Here are calculated values for 12 crystals of space group Cmmm, covering densities, obtained with PBE using the unnamed code. The mean atomic mass is included for reference and follows from the formula, not from any calculation.

```
crystal,mean atomic mass (u),density (g/cm³)
Be,9.0,1.5
FeCuH4,20.6,5.9
BP,20.9,2.6
V2SiN2,31.6,4.3
Ge3SnO8,38.7,6.2
HfF5,45.6,3.8
SiGe3,61.5,5.5
Ta2Al5,71.0,6.8
AuRuCl4,73.3,4.7
Si3Sb2Te,75.9,5.0
TaRuGe3,100.0,8.9
Tl,204.4,10.0
```

Of all the entries, Tl shows the highest density (10.0 g/cm³) and Be the lowest (1.5 g/cm³). There is a general tendency for the density to be higher where the mean atomic mass is higher, with some exceptions. One pair that goes against the trend is HfF5 and FeCuH4. The mean atomic mass is 45.6 u for HfF5 and 20.6 u for FeCuH4, while the density is 3.8 g/cm³ and 5.9 g/cm³, so the density of HfF5 is lower despite its higher mean atomic mass. What makes HfF5 the less dense crystal, despite its heavier atoms, is its volume per atom of 19.67 Å³, compared with 5.80 Å³ for FeCuH4. Since density is mean atomic mass over volume per atom, the larger volume is the reason. A further case that does not fit is AuRuCl4 compared with Ge3SnO8: even with the higher mean atomic mass of the two, 73.3 u against 38.7 u, AuRuCl4 shows a lower density of 4.7 g/cm³, while Ge3SnO8 sits at 6.2 g/cm³. The lower density of AuRuCl4 is explained entirely by how much room its atoms take up. Its volume per atom is 25.98 Å³, against 10.44 Å³ for Ge3SnO8, and since density is mean atomic mass divided by that volume, this outweighs the heavier atoms of AuRuCl4.